The table below lists the Fermi velocity, band gap and mean nearest-neighbour distance of 9 crystals that contain scandium, which I calculated with r2SCAN in the unnamed code.

| crystal | structure | mean Fermi velocity (×10⁵ m/s) | band gap (eV) | mean nearest-neighbour distance (Å) |
|---|---|---|---|---|
| MgScAg2 | Heusler | 5.622 | 0.0 | 2.906 |
| ScSi | Cmcm | 4.627 | 0.0 | 2.599 |
| ScCu2 | I4/mmm | 5.331 | 0.0 | 2.657 |
| Sc2C | R-3m | 1.926 | 0.0 | 2.285 |
| ScTa | P-3m1 | 2.274 | 0.0 | 3.013 |
| ScHfCu2 | P4/mmm | 3.023 | 0.0 | 2.776 |
| ScNbMo2 | P2/m | 4.206 | 0.0 | 2.761 |
| ScVMo2 | P2/m | 4.000 | 0.0 | 2.669 |
| La3Sc | Imm2 | 1.934 | 0.0 | 3.487 |

The mean nearest-neighbour distances show no clear dependence on the Fermi velocities in this table.